Calculated volume per atom, density and minimum direct gap for crystals of three elements

For 14 crystals of three elements, the volume per atom, density and minimum direct gap given here were computed with LDA, using CP2K 2026.2. The column of mean atomic masses is derived from the formulas and is independent of the calculations.

| crystal | structure | volume per atom (Å³) | density (g/cm³) | mean atomic mass (u) | minimum direct gap (eV) |
|---|---|---|---|---|---|
| GaB5N6 | P-62m | 9.43 | 3.05 | 17.3 | 3.735 |
| HgSO4 | Pmn2_1 | 12.31 | 6.67 | 49.4 | 1.930 |
| InB5N6 | P-62m | 9.78 | 3.58 | 21.1 | 3.210 |
| YCuTe2 | P3m1 | 26.53 | 6.38 | 101.9 | 1.249 |
| Al2GaN3 | P3m1 | 10.52 | 4.36 | 27.6 | 3.228 |
| CdSnO3 | C2/m | 13.41 | 6.91 | 55.8 | 0.484 |
| KYS2 | R-3m | 23.99 | 3.32 | 48.0 | 2.719 |
| MgCdS2 | P3m1 | 23.46 | 3.55 | 50.2 | 1.713 |
| CsPbI3 | cubic perovskite | 46.02 | 5.20 | 144.2 | 0.911 |
| ZnAl2S4 | spinel | 17.30 | 3.39 | 35.4 | 2.314 |
| In4Si3O12 | I-43d | 11.91 | 5.40 | 38.7 | 1.357 |
| SnPb3Te4 | Cmmm | 31.70 | 8.19 | 156.3 | 0.199 |
| Ga5InN6 | Cm | 11.85 | 6.40 | 45.6 | 1.329 |
| YTlS2 | R-3m | 24.23 | 6.12 | 89.4 | 2.179 |

Crystals with a higher mean atomic mass tend to have a smaller minimum direct gap, though the trend is not strict. Among the crystals that break the pattern are YTlS2 and Ga5InN6, where a higher mean atomic mass for YTlS2 (89.4 u against 45.6 u) goes with a larger minimum direct gap (2.179 eV against 1.329 eV). Separating out the 4 crystals that contain nitrogen gives a mean minimum direct gap of 2.876 eV for that group and 1.506 eV for the remainder.